GPAW calculations with HSE06@PBE gave the ionisation energy, electron affinity and band gap of the 11 films with (10-10) faces in the table. Relaxation of the structures had been done earlier, with PBE.

| crystal | crystal structure | film | ionisation energy (eV) | electron affinity (eV) | band gap (eV) |
|---|---|---|---|---|---|
| BaLiBi(10-10) | P-62m | 14.5 Å | 2.9 | 2.0 | 1.0 |
| LiZnSb(10-10) | P6_3mc | 15.5 Å | 4.5 | 3.7 | 0.8 |
| SiGe3(10-10) | P6_3mc | 10.4 Å, H-capped | 4.8 | 3.4 | 1.4 |
| SiGe(10-10) | R-3m | 5.7 Å, H-capped | 5.4 | 3.0 | 2.3 |
| InP(10-10) | wurtzite | 10.9 Å | 5.6 | 4.0 | 1.5 |
| AlN(10-10) | P6_3/mmc | 8.6 Å | 5.6 | 2.7 | 2.9 |
| CsInI2(10-10) | P-3m1 | 13.4 Å | 5.6 | 2.5 | 3.1 |
| AlAs(10-10) | wurtzite | 10.5 Å | 5.7 | 3.5 | 2.3 |
| HgSe(10-10) | P3_221 | 8.7 Å | 6.2 | 4.4 | 1.8 |
| Zn4S3O(10-10) | – | 13 Å, O at the surface | 6.4 | 3.7 | 2.7 |
| SiO2(10-10) | P3_121 | 7.2 Å | 8.8 | 4.9 | 3.9 |

A larger band gap generally goes with a higher ionisation energy here, though not in every case. An exception: AlN(10-10) has a larger band gap than HgSe(10-10) (2.9 eV against 1.8 eV), yet its ionisation energy is lower (5.6 eV against 6.2 eV). Of all entries, SiO2(10-10) reaches the largest band gap, 3.9 eV, while LiZnSb(10-10) has the smallest band gap, 0.8 eV.